## Table of effective hole mass and minimum direct gap for crystals that contain chlorine

CP2K was used to calculate the effective hole mass and minimum direct gap of 17 crystals that contain chlorine with PBEsol, and the results were entered in the table.

<table>
<tr><th>crystal</th><th>structure</th><th>hole mass (mₑ)</th><th>minimum direct gap (eV)</th></tr>
<tr><td>Li2TlBiCl6</td><td>Fm-3m</td><td>0.2</td><td>1.387</td></tr>
<tr><td>Rb2TlBiCl6</td><td>Fm-3m</td><td>0.2</td><td>1.692</td></tr>
<tr><td>Ca6BiPCl6</td><td>P4/mmm</td><td>0.3</td><td>1.764</td></tr>
<tr><td>Sr3PCl3</td><td>Pm-3m</td><td>0.4</td><td>1.440</td></tr>
<tr><td>Cs2Tl2BrCl5</td><td>I4mm</td><td>0.5</td><td>1.210</td></tr>
<tr><td>Li3ICl2</td><td>I4/mmm</td><td>0.6</td><td>4.815</td></tr>
<tr><td>Mg3NCl3</td><td>Pm-3m</td><td>0.8</td><td>2.329</td></tr>
<tr><td>BaSnPCl</td><td>R3m</td><td>0.9</td><td>1.185</td></tr>
<tr><td>Cs2BrCl</td><td>P4/mmm</td><td>1.0</td><td>4.515</td></tr>
<tr><td>MgZn3Cl8</td><td>Immm</td><td>1.4</td><td>2.859</td></tr>
<tr><td>PbClF</td><td>P4/nmm</td><td>1.6</td><td>3.290</td></tr>
<tr><td>Ba2NaClO6</td><td>Fm-3m</td><td>1.9</td><td>0.880</td></tr>
<tr><td>LiClO4</td><td>P4_2/nmc</td><td>2.2</td><td>4.859</td></tr>
<tr><td>Mg4AsCl5</td><td>P-62m</td><td>2.6</td><td>2.487</td></tr>
<tr><td>Rb4TiPtCl12</td><td>P-3m1</td><td>2.7</td><td>1.823</td></tr>
<tr><td>Cs4NbGaCl12</td><td>R-3m</td><td>2.8</td><td>0.538</td></tr>
<tr><td>KYCd2Cl8</td><td>Cm</td><td>3.9</td><td>3.082</td></tr>
</table>

Between the minimum direct gap and the effective hole mass, the table revealed no consistent tendency. Averaged over the 3 crystals that contain lithium, the minimum direct gap was 3.687 eV, and over the rest 2.078 eV.